Consider the following 17 films that contain tungsten. Their work function and density of states near the Fermi level were calculated using CP2K at the PBE level, and the results are given in the table. All geometries were taken from earlier relaxations with PBEsol.

| crystal | crystal structure | film | work function (eV) | DOS within 0.2 eV of the Fermi level (states/eV per atom) |
|---|---|---|---|---|
| WSi2(101) | I4/mmm | 5.9 Å | 5.12 | 0.6 |
| W3Mo(010) | P2_1/m | 8.9 Å | 4.78 | 0.7 |
| TiW4(010) | Fmmm | 9.0 Å | 4.77 | 0.9 |
| AgW3(010) | Cmmm | 6.6 Å | 4.71 | 0.9 |
| WSiC2(11-20) | P3m1 | 7.7 Å | 4.59 | 0.3 |
| NbW2MoSi8(010) | Cmmm | 7.9 Å | 4.46 | 0.5 |
| TaNbW2O8(010) | Cmm2 | 10.5 Å | 4.40 | 0.4 |
| W3Si4Ge2(010) | Fmm2 | 6.9 Å | 4.29 | 0.7 |
| Ta2Nb3WC6(100) | C2/m | 9.4 Å | 4.17 | 0.4 |
| Ta3W2Mo10(0001) | – | 14 Å, W at the surface | 4.11 | 0.7 |
| In2WMoAs2(100) | C2/m | 9.3 Å | 4.04 | 0.7 |
| TaWC(11-20) | P3m1 | 6.1 Å | 3.97 | 0.7 |
| WMo2(100) | Fmmm | 6.3 Å | 3.97 | 1.2 |
| Rb2WCl6(111) | Fm-3m | 22.7 Å | 3.96 | 1.2 |
| TaW2Mo4(0001) | – | 13 Å, Ta at the surface | 3.61 | 0.8 |
| WO2(001) | rutile | 8.0 Å | 3.50 | 0.5 |
| HfWC(11-20) | P3m1 | 4.6 Å | 3.47 | 0.6 |

The density of states near the Fermi level does not follow the work function in any obvious way here. Splitting the table, the mean work function is 4.62 eV for the 4 crystals that contain silicon and 4.11 eV for the remaining ones. A near match in work function between TaWC(11-20) and Rb2WCl6(111) (3.97 eV against 3.96 eV) does not carry over to the density of states near the Fermi level, which is 0.7 states/eV per atom for TaWC(11-20) and 1.2 states/eV per atom for Rb2WCl6(111).